All maximum shift of a host atom and outward shift of the neighbours values for the 11 point defects in crystals that contain indium below were calculated in MACE 0.3.16 at the MACE-MPA-0 level.

```
crystal	crystal structure	defect	max. shift of a host atom (Å)	mean outward shift of neighbours (Å)
Sc2GaIn2N5	Cm	In-on-Sc antisite (site 1 of 2), cell of 30 atoms	0.06	0.037
AlIn2AsP2	P-3m1	P-on-As antisite, cell of 24 atoms	0.06	-0.062
InAs	zinc blende	In-on-As antisite, cell of 32 atoms	0.08	0.084
Al3In3Sb5As	Pmm2	Sb-on-In antisite (site 3 of 3), cell of 24 atoms	0.09	0.077
InGaZnO4	R3m	In-on-Zn antisite, cell of 28 atoms	0.12	0.071
Li2LuIn	Heusler	In-on-Li antisite, cell of 32 atoms	0.13	0.122
AlIn5As6	Cm	In-on-As antisite (site 5 of 6), cell of 24 atoms	0.18	0.091
AlInCdO4	R3m	O vacancy (site 3 of 4), cell of 27 atoms	0.20	0.200
Ga3InAs2P2	Pmm2	Ga vacancy (next to 2 As and 2 P), +1% biaxial strain in the (001) plane, cell of 31 atoms	0.28	-0.176
Al5In3N8	P3m1	N vacancy (site 1 of 8), cell of 47 atoms	0.40	-0.041
AlIn5Sb4N2	Pm	Sb vacancy (site 1 of 4), cell of 23 atoms	0.75	-0.258
```

Across these entries, the outward shift of the neighbours does not follow the maximum shift of a host atom in any recognizable way.